Calculations with rev-vdW-DF2, carried out in VASP, yielded the mean nearest-neighbour distance, energy above the bulk, layer spacing and band gap of the 8 sheets that contain bismuth shown in the table.

| crystal | form | mean nearest-neighbour distance (Å) | energy above the bulk (J/m²) | layer spacing (Å) | band gap (eV) |
|---|---|---|---|---|---|
| Bi2S3 | 3 layers | 2.791 | 0.300 | 9.250 | 0.646 |
| SnBiSbS4 | 2 layers | 2.786 | 0.307 | 12.656 | 0.572 |
| Bi2Te3 | 2 layers | 3.116 | 0.353 | 10.310 | 0.529 |
| Bi2Te2Se | 3 layers | 3.042 | 0.395 | 10.034 | 0.244 |
| GeSnBi4Se8 | 2 layers | 2.842 | 0.384 | 13.308 | 0.000 |
| NbBiCl | 4 layers | 2.708 | 0.298 | 7.687 | 0.000 |
| Bi3Se4 | 2 layers | 2.923 | 0.306 | 12.526 | 0.000 |
| Ge2BiSb3Te8 | 2 layers | 2.982 | 0.407 | 13.934 | 0.000 |

Among the crystals listed, Ge2BiSb3Te8 has the largest layer spacing, at 13.934 Å, and NbBiCl the smallest, at 7.687 Å. Crystals with a larger layer spacing tend to have a higher energy above the bulk as well. The tendency is not followed by SnBiSbS4 and Bi2Te2Se. Although the layer spacing of SnBiSbS4 is larger (12.656 Å against 10.034 Å), its energy above the bulk is lower than that of Bi2Te2Se (0.307 J/m² against 0.395 J/m²).